Defect formation energy, outward shift of the neighbours and maximum shift of a host atom in point defects in crystals that contain oxygen from calculations

This table lists the defect formation energy, outward shift of the neighbours and maximum shift of a host atom of 8 point defects in crystals that contain oxygen. The values were calculated with MACE-MPA-0 in MACE.

| crystal | crystal structure | defect | defect formation energy (eV) | mean outward shift of neighbours (Å) | max. shift of a host atom (Å) |
|---|---|---|---|---|---|
| Ba2LaTaO6 | C2/m | La-on-Ba antisite, cell of 30 atoms | -0.37 | -0.304 | 0.3 |
| SiGe2SnO8 | Cmm2 | Sn-on-Ge antisite (site 1 of 2), cell of 24 atoms | 0.42 | 0.100 | 0.1 |
| ZrHf3O8 | Amm2 | Hf vacancy (site 1 of 2), cell of 23 atoms | 16.28 | 0.326 | 0.4 |
| BaTiO3 | Amm2 | O vacancy (next to 1 Ti), cell of 29 atoms | 4.96 | 0.315 | 0.3 |
| Zr3HfO8 | P-4m2 | O vacancy (site 1 of 4), cell of 47 atoms | 4.74 | 0.136 | 0.2 |
| Al2GaInO6 | Cm | In-on-Al antisite (site 1 of 2), cell of 30 atoms | 4.30 | 0.235 | 0.3 |
| Li6BrClO2 | P4/mmm | Li vacancy (2-fold site), cell of 29 atoms | 2.96 | 0.119 | 0.2 |
| MgZnGe2O6 | R3 | Ge-on-Mg antisite, cell of 40 atoms | 4.67 | 0.013 | 0.0 |

In most cases, a larger outward shift of the neighbours goes with a higher defect formation energy. One exception can be seen when the Li vacancy in Li6BrClO2 is compared with the Ge-on-Mg antisite in MgZnGe2O6. The Li vacancy in Li6BrClO2 has the larger outward shift of the neighbours, 0.119 Å against 0.013 Å. But its defect formation energy is lower, 2.96 eV against 4.67 eV. The table spans values of the outward shift of the neighbours from -0.304 Å to 0.326 Å. The top value is found for the Hf vacancy in ZrHf3O8. The bottom value is found for the La-on-Ba antisite in Ba2LaTaO6. The defect energies assume exchange of atoms with the pure elements. The defects themselves are neutral.